Calculations with SevenNet-l3i5 in SevenNet gave formation energy and volume per atom for 14 crystals of two elements. The table collects the results.

\begin{tabular}{lrrr}
\hline
crystal & structure & formation energy (eV/atom) & volume per atom (Å³) \\
\hline
ZnO & P6\_3mc & -1.437 & 12.4 \\
Hf5Se4 & I4/m & -1.014 & 21.9 \\
IrO2 & I4\_1/amd & -0.514 & 12.6 \\
TaS4 & P4/mcc & -0.507 & 19.3 \\
VPt3 & Cu3Au type & -0.453 & 15.1 \\
PtTe & NiAs type & -0.229 & 22.3 \\
InSb & zinc blende & -0.114 & 36.7 \\
W2N & I4\_1/amd & -0.062 & 12.3 \\
Fe2Ni & Cmmm & -0.054 & 11.6 \\
AlRu7 & I4/mmm & -0.049 & 14.1 \\
Pd2Pt & Cmcm & -0.039 & 15.5 \\
FeIr3 & Cu3Au type & -0.012 & 13.8 \\
CoRu & Pm & 0.189 & 12.4 \\
LiW & Pmma & 0.625 & 15.2 \\
\hline
\end{tabular}

The volume per atom ranges from 11.6 Å³ for Fe2Ni to 36.7 Å³ for InSb. The formation energy does not follow the volume per atom in any clear way here.